For 11 crystals that contain iron, we calculated the volume per atom and net spin moment per atom using PBEsol as implemented in Quantum ESPRESSO, and the results are collected here.

<table>
<tr><th>crystal</th><th>volume per atom (Å³)</th><th>net moment per atom (μB)</th></tr>
<tr><td>MnFeNiPd (P4mm)</td><td>12.511</td><td>1.9</td></tr>
<tr><td>BaFeF4 (Cmc2_1)</td><td>14.973</td><td>0.7</td></tr>
<tr><td>TiFe2O4 (spinel)</td><td>10.581</td><td>1.1</td></tr>
<tr><td>FeW3 (Fm-3m)</td><td>14.585</td><td>0.5</td></tr>
<tr><td>Fe5Co6CuPt2 (P4mm)</td><td>11.560</td><td>1.8</td></tr>
<tr><td>MnFeCo3Pd3 (R-3m)</td><td>12.632</td><td>1.6</td></tr>
<tr><td>ScNbFeRu (P4mm)</td><td>14.909</td><td>0.0</td></tr>
<tr><td>NaFeO2 (C2/m)</td><td>10.502</td><td>0.0</td></tr>
<tr><td>Fe3Ni (Cmmm)</td><td>10.959</td><td>2.0</td></tr>
<tr><td>FeSbO3 (R3c)</td><td>12.334</td><td>0.0</td></tr>
<tr><td>Fe2PS5 (Imma)</td><td>16.957</td><td>0.1</td></tr>
</table>

The volume per atom does not follow the net spin moment per atom in any obvious way here. The 3 crystals that contain oxygen have a mean volume per atom of 11.139 Å³, compared with 13.636 Å³ for the rest.